# Minimum direct gap, ionisation energy and electron affinity of sheets that contain selenium

Calculations with LDA in SIESTA 5.4.2 gave the minimum direct gap, ionisation energy and electron affinity of 14 sheets that contain selenium, which are collected in the table. The crystal structures had been relaxed beforehand with a different method, PBE+D3(BJ).

```
crystal              form  minimum direct gap (eV)  ionisation energy (eV)  electron affinity (eV)
Ga3Se2S      single layer                     2.21                     6.0                    3.92
MoSe2            4 layers                     1.49                     5.3                    4.44
Ga3Te2Se         2 layers                     1.38                     5.1                    3.83
WMoTe2Se2    single layer                     1.35                     5.2                    3.82
BiSbSe3      single layer                     1.12                     5.9                    5.18
ZrHf2Se6         4 layers                     1.12                     5.7                    5.44
Bi3SbTe3Se3  single layer                     0.90                     5.5                    4.96
Sb2Se3           4 layers                     0.81                     5.2                    4.48
HfPtSe4          2 layers                     0.60                     5.5                    5.13
Pt4SnSe10        2 layers                     0.50                     5.3                    4.99
GeSn2Se6         3 layers                     0.44                     6.1                    5.78
GeSnSe4      single layer                     0.38                     6.0                    5.80
TiSnSe4      single layer                     0.35                     5.8                    5.56
ZrHf3Se8         2 layers                     0.31                     5.7                    5.39
```

The largest electron affinity in the table is that of GeSnSe4, at 5.80 eV, and the smallest is that of WMoTe2Se2, at 3.82 eV. A larger electron affinity mostly goes together with a smaller minimum direct gap in this table. ZrHf2Se6 and Pt4SnSe10 do not follow the tendency. The electron affinity is 5.44 eV for ZrHf2Se6 and 4.99 eV for Pt4SnSe10, so larger for ZrHf2Se6, while the minimum direct gap of ZrHf2Se6 (1.12 eV) is larger than that of Pt4SnSe10 (0.50 eV). For the 3 entries that contain tellurium, the mean electron affinity comes to 4.20 eV. The rest of the table averages 5.10 eV.